## Table of change in volume per atom and distance to the site's neighbours for point defects in crystals that contain magnesium

We calculated the change in volume per atom and distance to the site's neighbours of 8 point defects in crystals that contain magnesium. The method was r2SCAN+D3(BJ), and the program was VASP.

```
crystal    crystal structure                                         defect  change in volume (%)  mean distance to neighbours (Å)
Mg3Bi             Cu3Au type                                         25% Cd                 -2.61                            3.091
Mg2In                  P-62m                                       16.7% Au                 -3.97                            3.027
MgAuSb                 I-4m2  25% Sn, −2% biaxial strain in the (001) plane                 -0.81                            2.743
MgI2               CdI2 type                      S-doped, cell of 27 atoms                 -0.93                            2.528
Mg2Al2Se5              P-3m1                     Zn-doped, cell of 36 atoms                 -0.30                            2.446
MgZnCl4                P-4m2                                       6.25% Se                  1.32                            2.392
MgSnO2                    Pm                     In-doped, cell of 24 atoms                 -0.29                            2.293
Mg3ZnO4                 R-3m                                       16.7% Al                  0.60                            1.951
```

Mg3Bi with 25% Cd has the largest distance to the site's neighbours in the table, 3.091 Å. Mg3ZnO4 with 16.7% Al has the smallest, 1.951 Å. As a rule, the change in volume per atom is smaller where the distance to the site's neighbours is larger. The rule does not always hold. Compare Mg3Bi with 25% Cd and Mg2In with 16.7% Au: distance to the site's neighbours 3.091 Å and 3.027 Å, change in volume per atom -2.61 % and -3.97 %. Here the crystal with the larger distance to the site's neighbours has the larger change in volume per atom, against the trend.